Results for crystals of space group R-3m, density and minimum direct gap

Calculated here with HSE06 in the unnamed code: density and minimum direct gap of 8 crystals of space group R-3m, one row per crystal.

| crystal | density (g/cm³) | minimum direct gap (eV) |
|---|---|---|
| Sn2Pb3Se5 | 7.301 | 0.28 |
| Sn2Pb3S5 | 6.570 | 0.32 |
| SnPb6Se7 | 7.811 | 0.59 |
| SnPb6S7 | 7.157 | 0.65 |
| SnPb6Te7 | 7.810 | 1.00 |
| GaCuSe2 | 5.277 | 1.46 |
| ScSiO | 3.377 | 1.51 |
| AlInAu2O4 | 9.678 | 3.01 |

AlInAu2O4 has the highest density of the set, 9.678 g/cm³, while the lowest density is that of ScSiO, 3.377 g/cm³. For this set, minimum direct gap shows no obvious dependence on density. As the varied element moves down its group (SnPb6S7 7.157 g/cm³, SnPb6Se7 7.811 g/cm³, SnPb6Te7 7.810 g/cm³), the density changes direction along the way.